**Gap between filled and empty levels and maximum atomic spin moment in point defects in crystals that contain tellurium, calculated values**

The table holds 6 point defects in crystals that contain tellurium. It lists their gap between filled and empty levels and maximum atomic spin moment. VASP was used to compute these with HSE06. The geometry of each crystal was first relaxed with LDA.

```
crystal     crystal structure                                                               defect  gap between filled and empty levels (eV)  max. spin moment of an atom (μB)
Sb2TeSe2                    –                                                      12.5% Si, sheet                                      0.23                             0.169
Cd2TeSe                  P3m1                                           Bi-doped, cell of 36 atoms                                      0.24                             0.258
Mg3MnTe4                P-4m2                                     H interstitial, cell of 33 atoms                                      2.20                             4.346
Al2CdTe4                  I-4                                           Sb-doped, cell of 35 atoms                                      0.75                             0.217
BaTe                rock salt                                         Te vacancy, cell of 31 atoms                                      0.00                             0.037
TaAu3Te2S2               Cmm2  Br-doped, −0.8% biaxial strain in the (010) plane, cell of 32 atoms                                      0.02                             0.185
```

The largest maximum atomic spin moment belongs to the H interstitial in Mg3MnTe4, with 4.346 μB. The smallest belongs to the Te vacancy in BaTe, with 0.037 μB. The gap between filled and empty levels mostly grows with the maximum atomic spin moment. A few crystals may break this pattern. Compare Bi-doped Cd2TeSe with Sb-doped Al2CdTe4. The maximum atomic spin moment is larger for Bi-doped Cd2TeSe, at 0.258 μB against 0.217 μB. The gap between filled and empty levels of Bi-doped Cd2TeSe, 0.24 eV, is nevertheless smaller than that of Sb-doped Al2CdTe4, 0.75 eV.